## Densities of states near the Fermi level across crystals of three elements

This table covers 14 crystals of three elements. It shows densities of states near the Fermi level. These were computed with PBE, using FLEUR. These calculations start from structures relaxed with r2SCAN. Mean atomic mass comes from the formula alone. No calculation is needed.

```
crystal            DOS within 0.2 eV of the Fermi level (states/eV per atom)  mean atomic mass (u)
NbW2Mo3 (Cmm2)                                                         0.493                 124.7
Pd2SiGe (Pmn2_1)                                                       0.251                  78.4
ZrTi2N3 (Immm)                                                         0.424                  38.2
CaZn2Sb2 (P-3m1)                                                       0.037                  82.9
Ti2AlPt (P3m1)                                                         0.780                  79.4
HfPt3Si4 (Pm)                                                          0.477                 109.5
ZrHfSi2 (Pmmm)                                                         0.452                  81.5
SrPd2Sb2 (I4/mmm)                                                      0.383                 108.8
MgAlMo4 (C2/m)                                                         0.784                  72.5
InAuO (Cmme)                                                           0.082                 109.3
ZrTiN2 (R-3m)                                                          0.404                  41.8
Nb2SnC (P6_3/mmc)                                                      0.437                  79.1
TiTaSi (P3_212)                                                        0.845                  85.6
ZrTaB2 (P4/mmm)                                                        0.323                  73.4
```

There is no clear link between density of states near the Fermi level and mean atomic mass in these data. Group the crystals. 4 of them contain titanium, with a mean density of states near the Fermi level of 0.613 states/eV per atom. The others give a mean of 0.372 states/eV per atom.